**Lattice parameter a, density of states near the Fermi level and formation energy of crystals of space group P-62m that contain silicon**

Calculations with HSE06 in the unnamed plane-wave code provided the lattice parameter a, density of states near the Fermi level and formation energy of the 7 crystals of space group P-62m that contain silicon in the table. The mean atomic mass in the table is determined by the composition alone and is not an output of the calculations.

| crystal | a (Å) | DOS within 0.2 eV of the Fermi level (states/eV per atom) | mean atomic mass (u) | formation energy (eV/atom) |
|---|---|---|---|---|
| Ta6Si2Ge | 7.09 | 0.69 | 135 | -0.42 |
| TiNbSi | 6.76 | 0.42 | 56 | -0.78 |
| TiTaSi | 6.74 | 0.41 | 86 | -0.72 |
| HfTiSi | 6.96 | 0.35 | 85 | -0.83 |
| TaMoSi | 6.90 | 0.24 | 102 | -0.63 |
| Cu2Si | 6.97 | 0.17 | 52 | 0.01 |
| Pd2Si | 6.48 | 0.16 | 80 | -0.87 |

The lattice parameter a tends to increase with the formation energy: crystals whose formation energy is higher mostly have a larger lattice parameter a. Although the formation energy of TiTaSi (-0.72 eV/atom) is higher than that of HfTiSi (-0.83 eV/atom), the lattice parameter a of TiTaSi (6.74 Å) is smaller than that of HfTiSi (6.96 Å).